Below are 7 crystals of space group P-6m2 that contain silicon. The density and mean nearest-neighbour distance in the table come from WC calculations run in GPAW 26.7.0. The mean atomic mass is not a calculated result. It follows directly from the chemical formula.

| crystal | mean atomic mass (u) | density (g/cm³) | mean nearest-neighbour distance (Å) |
|---|---|---|---|
| TiMoSi2 | 50.00 | 5.67 | 2.5716 |
| SiSn | 73.40 | 4.61 | 2.5428 |
| ZrCo6Si2Ge4 | 60.89 | 8.07 | 2.4057 |
| SiGe | 50.36 | 3.91 | 2.3986 |
| ZrSiO4 | 30.55 | 2.18 | 1.7074 |
| HfSiO4 | 45.10 | 3.21 | 1.7064 |
| SnSiO4 | 35.13 | 2.60 | 1.6917 |

Of all entries, ZrCo6Si2Ge4 has the highest density (8.07 g/cm³), while the density of ZrSiO4 is lowest (2.18 g/cm³). There is a tendency for the density to be higher where the mean atomic mass is higher. SiSn and TiMoSi2 go against this: the mean atomic mass of SiSn is higher (73.40 u against 50.00 u), yet its density is lower (4.61 g/cm³ against 5.67 g/cm³). Comparing SiSn with TiMoSi2, the mean atomic mass favours SiSn, yet TiMoSi2 is denser. The atoms of SiSn occupy 26.443 Å³ each, against 14.645 Å³ in TiMoSi2, and since density is mass per atom over volume per atom, this accounts for the result.